### Films that contain molybdenum: work function and density of states near the Fermi level

Using SIESTA 5.4.2 with optB88-vdW, we computed the work function and density of states near the Fermi level of 10 films that contain molybdenum. The results are listed in the table. All crystals had first been relaxed with PBE, and these structures were then used for the calculations.

| crystal | crystal structure | film | work function (eV) | DOS within 0.2 eV of the Fermi level (states/eV per atom) |
|---|---|---|---|---|
| NiMoP2(10-10) | P6_3/mmc | 14.5 Å | 4.9 | 0.449 |
| MoO2(100) | P4_2/mnm | 11.7 Å | 4.9 | 0.593 |
| WMoSi4(100) | C2/m | 11.8 Å | 4.5 | 0.402 |
| WMo(010) | Cmmm | 18.0 Å | 4.5 | 0.682 |
| Ti3Ta2Mo5(010) | – | 12 Å, Ta at the surface | 4.5 | 1.101 |
| Ti3Al2Mo5(010) | – | 12 Å, Al at the surface | 4.4 | 0.962 |
| MoSiGe(100) | Cmmm | 7.0 Å | 4.3 | 0.727 |
| TiMo(010) | – | 12 Å, Ti at the surface | 4.2 | 1.223 |
| Ti3Ni2Mo5(010) | – | 12 Å, Ni at the surface | 4.0 | 1.347 |
| W5Mo2(001) | C2/m | 5.3 Å | 3.5 | 1.134 |

At the top end, the density of states near the Fermi level of Ti3Ni2Mo5(010) was 1.347 states/eV per atom. At the bottom end was WMoSi4(100), with a density of states near the Fermi level of 0.402 states/eV per atom. I found that a larger work function usually went together with a lower density of states near the Fermi level. An exception to this was MoO2(100): its work function (4.9 eV) was larger than that of WMoSi4(100) (4.5 eV), but its density of states near the Fermi level (0.593 states/eV per atom) was higher than that of WMoSi4(100) (0.402 states/eV per atom). Averaged over the 4 crystals that contain titanium, the density of states near the Fermi level was 1.158 states/eV per atom. For the other crystals it was 0.664 states/eV per atom.